Gathered in the table are 12 crystals that contain caesium, together with their formation energy and Poisson's ratio as calculated with UPET using PET-MAD-S 1.6.

```
crystal,structure,formation energy (eV/atom),Poisson's ratio
Cs2CdAu4S4,Ibam,-0.730,0.36
CsBr,P6_3/mmc,-2.075,0.34
CsSr2AsI2,P-6m2,-1.696,0.33
Cs2Pb2Br3Cl3,Pmmm,-1.693,0.32
Cs3Br2Cl,P-6m2,-2.148,0.31
Cs4LiAgBi2,Amm2,-0.494,0.30
CsPbI3,Pnma,-1.363,0.28
Cs2SnBr3Cl3,R-3m,-1.689,0.28
CsRbClF,P4/mmm,-2.440,0.27
CsTiTlCl6,P3m1,-1.887,0.27
CsK3Cl4,Pm-3m,-2.218,0.26
CsRb3Au4,Im-3m,-0.296,0.25
```

The highest formation energy in the set belongs to CsRb3Au4 (-0.296 eV/atom), and the lowest to CsRbClF (-2.440 eV/atom). Within this table, the Poisson's ratio and the formation energy show no clear relation to each other. A mean formation energy of -2.013 eV/atom is found for the 6 crystals that contain chlorine, whereas the others reach an average of -1.109 eV/atom.